**Films with (0001) faces: electron affinity and minimum direct gap**

For 8 films with (0001) faces I computed the electron affinity and minimum direct gap using PBE+D3(BJ) as implemented in CP2K 2026.2. The values are collected below. I used structures relaxed with PBE as input for these calculations.

| crystal | crystal structure | film | electron affinity (eV) | minimum direct gap (eV) |
|---|---|---|---|---|
| MgSiO3(0001) | R-3 | 9.1 Å | 0.912 | 4.525 |
| La2O3(0001) | P-3m1 | 12.4 Å | 1.514 | 4.144 |
| SiO2(0001) | P3_221 | 7.4 Å | 4.460 | 4.094 |
| Lu2O3(0001) | P-3m1 | 17.3 Å | 2.711 | 3.780 |
| Si3N4(0001) | P6_3/m | 5.9 Å | 3.833 | 2.538 |
| ZnSnO3(0001) | R-3 | 14.3 Å | 5.395 | 1.677 |
| GaInO3(0001) | R-3 | 19.1 Å | 4.714 | 1.514 |
| In2O3(0001) | R-3c | 7.4 Å | 5.155 | 1.502 |

Of all entries, MgSiO3(0001) comes out with the largest minimum direct gap (4.525 eV), while In2O3(0001) has the smallest (1.502 eV). There is a tendency for the minimum direct gap to be smaller in crystals whose electron affinity is larger, but it does not hold for every pair. SiO2(0001) does not fit this: its electron affinity is larger than that of Lu2O3(0001) (4.460 eV against 2.711 eV), yet its minimum direct gap is larger (4.094 eV against 3.780 eV). Mean minimum direct gap: 3.719 eV over the 3 crystals that contain silicon, 2.523 eV over the rest.